Calculated density of states near the Fermi level, mean nearest-neighbour distance and work function for films that contain yttrium

The table lists the density of states near the Fermi level, mean nearest-neighbour distance and work function of 6 films that contain yttrium, calculated with PBEsol in the unnamed plane-wave code.

<table>
<tr><th>crystal</th><th>crystal structure</th><th>film</th><th>DOS within 0.2 eV of the Fermi level (states/eV per atom)</th><th>mean nearest-neighbour distance (Å)</th><th>work function (eV)</th></tr>
<tr><td>YRu2P2(100)</td><td>I4/mmm</td><td>6.0 Å</td><td>0.577</td><td>2.423</td><td>4.248</td></tr>
<tr><td>YGa3Pt(100)</td><td>I-4m2</td><td>4.1 Å</td><td>0.720</td><td>2.640</td><td>4.194</td></tr>
<tr><td>YP(001)</td><td>rock salt</td><td>14.0 Å</td><td>0.103</td><td>2.770</td><td>4.130</td></tr>
<tr><td>YGaPt2(10-10)</td><td>P6_3/mmc</td><td>11.3 Å</td><td>0.482</td><td>2.629</td><td>3.762</td></tr>
<tr><td>Y2Mn2AlSb(010)</td><td>Amm2</td><td>3.9 Å</td><td>0.897</td><td>2.691</td><td>3.540</td></tr>
<tr><td>Y5AuTe4(001)</td><td>I4/m</td><td>9.1 Å</td><td>0.699</td><td>2.916</td><td>3.214</td></tr>
</table>

There is an inverse tendency: where the mean nearest-neighbour distance is larger, the work function is usually smaller. The tendency does not hold for YGa3Pt(100) and YGaPt2(10-10). Although YGa3Pt(100) has a larger mean nearest-neighbour distance (2.640 Å against 2.629 Å), its work function is larger (4.194 eV against 3.762 eV). At 2.916 Å, the mean nearest-neighbour distance of Y5AuTe4(001) is the largest in the set. The mean nearest-neighbour distance of YRu2P2(100), 2.423 Å, is the smallest.